How films that contain sodium compare: band gap, electron affinity and ionisation energy

This table covers 7 films that contain sodium. Its columns show the band gap, electron affinity and ionisation energy. Each value is the result of a calculation with HSE06@PBE, done in GPAW. The structures themselves were not relaxed here. That was done before, with PBEsol.

| crystal | crystal structure | film | band gap (eV) | electron affinity (eV) | ionisation energy (eV) |
|---|---|---|---|---|---|
| NaH(001) | rock salt | 16.8 Å | 4.1 | 0.815 | 4.91 |
| NaF(001) | rock salt | 13.9 Å | 7.8 | 0.874 | 8.63 |
| RbNaLi2O2(100) | Pmn2_1 | 3.4 Å | 2.8 | 1.220 | 4.07 |
| KNaSe(110) | half-Heusler | 5.2 Å | 2.8 | 1.550 | 4.32 |
| NaBiSeS(11-20) | R3m | 8.2 Å | 2.3 | 2.908 | 5.21 |
| NaInS2(11-20) | R-3m | 5.7 Å | 2.4 | 3.203 | 5.63 |
| NaLiSb2Se4(010) | Cm | 5.7 Å | 1.1 | 4.110 | 5.17 |

Sort the crystals by electron affinity, and the band gap mostly falls as you go. The tendency does not hold for NaF(001) and NaH(001). With 0.874 eV against 0.815 eV, NaF(001) has the larger electron affinity, but with 7.8 eV against 4.1 eV, its band gap is larger. At the top for band gap stands NaF(001), with 7.8 eV. At the bottom stands NaLiSb2Se4(010), with 1.1 eV.